### Table of work function and mean nearest-neighbour distance for films that contain arsenic

CP2K calculations at the rev-vdW-DF2 level provide the work function and mean nearest-neighbour distance listed here for 10 films that contain arsenic.

```
crystal	crystal structure	film	work function (eV)	mean nearest-neighbour distance (Å)
AlGa2As2N(100)	I-4m2	5.7 Å	4.8	2.2190
NiSi2AsP2(010)	–	11 Å, As at the surface	5.2	2.2856
Sc5In5As4N6(11-20)	–	8 Å, As at the surface	4.5	2.2858
Cu4SbAs(001)	–	12 Å, As at the surface	4.7	2.5922
BaRh2As2(101)	I4/mmm	3.8 Å	4.3	2.5936
BaRu2As2(101)	I4/mmm	7.8 Å	4.3	2.6301
MoSiAs(001)	–	8 Å, As at the surface	5.1	2.6353
BaPdAs(11-20)	P-6m2	4.3 Å	3.5	2.6830
Hf2Ge2SbAs(100)	–	8 Å, As at the surface	4.4	2.7517
KSnAs(10-10)	P6_3mc	10.7 Å	3.2	2.9213
```

Work function ranges from 3.2 eV for KSnAs(10-10) to 5.2 eV for NiSi2AsP2(010). The table shows a tendency for a larger work function to go along with a smaller mean nearest-neighbour distance. One exception is MoSiAs(001): its work function is larger than that of Sc5In5As4N6(11-20) (5.1 eV against 4.5 eV), yet its mean nearest-neighbour distance is larger (2.6353 Å against 2.2858 Å).